## Sheets that contain antimony compared by ionisation energy, mean nearest-neighbour distance and electron affinity

The table below lists the ionisation energy, mean nearest-neighbour distance and electron affinity of 13 sheets that contain antimony, as calculated with PBE in VASP 6.6.1.

| crystal | ionisation energy (eV) | mean nearest-neighbour distance (Å) | electron affinity (eV) |
|---|---|---|---|
| Bi5SbTe9 | 5.336 | 3.0918 | 4.5 |
| GeSn2Sb6Te12 | 4.931 | 3.0436 | 4.3 |
| GeSb2Te4 | 4.942 | 3.0109 | 4.1 |
| ScIn3Bi2Sb2Te12 | 5.284 | 2.9631 | 5.0 |
| Bi3SbTe3Se3 | 5.369 | 2.9346 | 4.9 |
| GeBiSbTe2Se2 | 5.554 | 2.9167 | 4.7 |
| Bi5SbSe9 | 5.827 | 2.8849 | 5.1 |
| Sb4Te2Se3S | 5.170 | 2.8723 | 4.7 |
| Bi2Sb2Se5S | 5.631 | 2.8511 | 5.1 |
| Bi3Sb3Se8S | 5.627 | 2.8379 | 5.0 |
| InGeSbSe4 | 5.393 | 2.7168 | 4.9 |
| LiSbSe2 | 4.871 | 2.6806 | 4.8 |
| GaGeSbSe4 | 5.109 | 2.6482 | 4.8 |

A tendency can be seen for the ionisation energy to be higher in those crystals whose electron affinity is larger. The tendency does not hold for ScIn3Bi2Sb2Te12 and GeBiSbTe2Se2. With an electron affinity of 5.0 eV, ScIn3Bi2Sb2Te12 exceeds GeBiSbTe2Se2 (4.7 eV) in this respect, but its ionisation energy of 5.284 eV is lower than that of GeBiSbTe2Se2, which is 5.554 eV. LiSbSe2 is a further exception when compared with Bi5SbTe9. Its electron affinity is larger (4.8 eV, compared with 4.5 eV for Bi5SbTe9), whereas its ionisation energy is lower (4.871 eV, compared with 5.336 eV). The highest ionisation energy in the table belongs to Bi5SbSe9 (5.827 eV), the lowest to LiSbSe2 (4.871 eV).